The table below gives the Fermi velocity and density of 9 crystals that contain titanium, as calculated with r2SCAN in VASP.

```json
[
  {"crystal": "TiAs", "structure": "rock salt", "mean Fermi velocity (×10⁵ m/s)": 4.52, "density (g/cm³)": 5.88},
  {"crystal": "TiPdSi2", "structure": "Pmmm", "mean Fermi velocity (×10⁵ m/s)": 4.70, "density (g/cm³)": 6.22},
  {"crystal": "TiInAu2", "structure": "Heusler", "mean Fermi velocity (×10⁵ m/s)": 4.37, "density (g/cm³)": 12.81},
  {"crystal": "TiBi", "structure": "NiAs type", "mean Fermi velocity (×10⁵ m/s)": 2.33, "density (g/cm³)": 8.93},
  {"crystal": "TiVSi2", "structure": "R-3m", "mean Fermi velocity (×10⁵ m/s)": 2.95, "density (g/cm³)": 4.18},
  {"crystal": "HfTi3", "structure": "P-6m2", "mean Fermi velocity (×10⁵ m/s)": 3.01, "density (g/cm³)": 7.18},
  {"crystal": "Ti2CN", "structure": "Pmm2", "mean Fermi velocity (×10⁵ m/s)": 2.52, "density (g/cm³)": 4.93},
  {"crystal": "TiNbC", "structure": "R3m", "mean Fermi velocity (×10⁵ m/s)": 3.47, "density (g/cm³)": 6.18},
  {"crystal": "TiGeSnC", "structure": "P3m1", "mean Fermi velocity (×10⁵ m/s)": 2.81, "density (g/cm³)": 5.61}
]
```

No clear tendency is found when the Fermi velocity is compared with the density in this set.